The following table reports calculated minimum direct gaps for 13 crystals of four elements. The calculations were made with PW91, and GPAW was used throughout. All structures used here were first relaxed with PBEsol. It should be understood that the mean atomic mass follows from the formula and is not a calculated result.

| crystal | structure | mean atomic mass (u) | minimum direct gap (eV) |
|---|---|---|---|
| Pb6Te2SeS3 | P3m1 | 139.5 | 0.8 |
| Cd2HgSe2S | I-4m2 | 102.6 | 0.1 |
| ZnCd3HgS5 | Cm | 76.3 | 0.8 |
| Ti2SnPbO6 | P4/mmm | 51.8 | 1.1 |
| LaAl2BiO6 | R32 | 49.8 | 2.9 |
| CaZnCd2O4 | P3m1 | 49.3 | 0.5 |
| HfTi2GeO8 | Pmm2 | 39.6 | 2.2 |
| Si3GeSn2N8 | Pm | 36.2 | 2.0 |
| Li2TaVO6 | R3 | 34.2 | 2.4 |
| Li2TaVO6 | R-3 | 34.2 | 1.6 |
| Al2GaInO6 | Cm | 33.5 | 2.3 |
| BaTiB2O6 | R-3 | 30.3 | 2.5 |
| Li2H2SeO5 | P2_1 | 17.5 | 4.3 |

Of the crystals in the table, Li2H2SeO5 has the largest minimum direct gap, at 4.3 eV, and Cd2HgSe2S the smallest, at 0.1 eV. The minimum direct gap generally decreases as the mean atomic mass increases. Where the mean atomic mass is higher, the minimum direct gap is for the most part smaller. Compare LaAl2BiO6 and Li2TaVO6 (R-3): the mean atomic mass is higher for LaAl2BiO6 (49.8 u against 34.2 u), whereas the minimum direct gap of LaAl2BiO6 is larger (2.9 eV against 1.6 eV). This does not follow the tendency. Averaged over the 3 crystals that contain cadmium, the minimum direct gap amounts to 0.5 eV. For the others, the average is 2.2 eV.